Crystals of space group P4/mmm: density and volume per atom

Scope: 6 crystals of space group P4/mmm. Quantities: density and volume per atom. All were calculated with TM in VASP.

```
crystal    density (g/cm³)  volume per atom (Å³)
NiPd2Sn              10.97                14.768
TaRuPb2O6            10.12                13.000
HfInN2               10.84                12.308
AlNi2Cu               7.77                11.106
ZnCo2Si               8.14                10.778
LuAl2BiO6             8.68                10.215
```

In most cases, a larger volume per atom goes with a higher density. AlNi2Cu and LuAl2BiO6 do not fit. With 11.106 Å³ against 10.215 Å³, AlNi2Cu has the larger volume per atom. Its density, 7.77 g/cm³, is nonetheless lower than that of LuAl2BiO6, 8.68 g/cm³. Mean atomic mass in u, divided by volume per atom in Å³, times 1.6605, gives the density in g/cm³.